**Crystals of space group P4/nmm: minimum direct gaps**

The following table gathers 8 crystals of space group P4/nmm, together with their minimum direct gaps as calculated at the AM05 level in Quantum ESPRESSO. Before these calculations, all structures were relaxed with a different method, r2SCAN. The mean atomic mass in the table is not a result of the calculations, since it follows directly from the chemical formula.

| crystal | minimum direct gap (eV) | mean atomic mass (u) |
|---|---|---|
| CaClF | 5.62 | 32 |
| SrClF | 5.85 | 47 |
| SnClF | 2.79 | 58 |
| LaCuSO | 1.63 | 63 |
| BaClF | 5.39 | 64 |
| LaCuSeO | 1.46 | 74 |
| PbClF | 3.37 | 87 |
| LaTeCl | 0.57 | 101 |

There is a general tendency in the table for the mean atomic mass to decrease as the minimum direct gap increases. You can see an exception in BaClF and SnClF: BaClF has the larger minimum direct gap of the two, 5.39 eV compared with 2.79 eV, and still its mean atomic mass (64 u) is higher than that of SnClF (58 u).

The minimum direct gap is largest for SrClF, at 5.85 eV, and smallest for LaTeCl, at 0.57 eV. Grouping the crystals gives the following means for the minimum direct gap: 1.22 eV for the 3 that contain lanthanum, and 4.60 eV for the remainder.